This section turns to 14 germanium vacancies in crystals that contain germanium, whose outward shift of the neighbours and maximum shift of a host atom were computed with r2SCAN as implemented in the unnamed code and are listed in the table that follows.

| crystal | crystal structure | defect | mean outward shift of neighbours (Å) | max. shift of a host atom (Å) |
|---|---|---|---|---|
| SiGeSn2 | P3m1 | Ge vacancy (next to 4 Si), cell of 31 atoms | -0.65 | 2.3 |
| Si3Ge4Sn | P-43m | Ge vacancy, cell of 31 atoms | -0.43 | 1.5 |
| SiGe4 | Imm2 | Ge vacancy (site 3 of 5), cell of 29 atoms | -0.46 | 0.9 |
| TiPdGe | P-62m | Ge vacancy (next to 3 Pd and 6 Ti), cell of 26 atoms | -0.06 | 0.6 |
| Si2Ge9C | P3m1 | Ge vacancy (site 2 of 9), cell of 47 atoms | -0.20 | 0.4 |
| NiPd2RuGe2 | P-4m2 | Ge vacancy, cell of 23 atoms | -0.06 | 0.4 |
| WGe2 | I4/mmm | Ge vacancy, cell of 47 atoms | -0.07 | 0.4 |
| SiGe13 | R3m | Ge vacancy (site 10 of 13), cell of 41 atoms | -0.34 | 0.4 |
| SiGe9 | R3m | Ge vacancy (site 6 of 9), cell of 29 atoms | -0.29 | 0.3 |
| W5Ge3 | P6_3/mcm | Ge vacancy, cell of 31 atoms | -0.12 | 0.3 |
| Pt8Si5Ge3 | Pm | Ge vacancy (next to 1 Ge, 6 Pt and 1 Si), cell of 31 atoms | -0.04 | 0.2 |
| SiGe | zinc blende | Ge vacancy, cell of 53 atoms | -0.16 | 0.2 |
| Ti5Ge3 | P6_3/mcm | Ge vacancy, cell of 31 atoms | -0.02 | 0.1 |
| Zr3Ti3SiGe2 | P-62m | Ge vacancy, cell of 26 atoms | 0.01 | 0.0 |

Within this set, the Ge vacancy in Zr3Ti3SiGe2 has the largest outward shift of the neighbours, at 0.01 Å, whereas the Ge vacancy in SiGeSn2 has the smallest outward shift of the neighbours, at -0.65 Å. Looking across the table, the outward shift of the neighbours is mostly smaller where the maximum shift of a host atom is larger, even if this does not hold for every pair of crystals. The Ge vacancy in TiPdGe runs against this tendency: its maximum shift of a host atom of 0.6 Å is larger than that of the Ge vacancy in SiGe9 (0.3 Å), yet its outward shift of the neighbours, -0.06 Å, is larger than the -0.29 Å found for the Ge vacancy in SiGe9. Averaging the outward shift of the neighbours separately gives -0.02 Å for the 3 crystals that contain titanium and -0.26 Å for the rest of the table.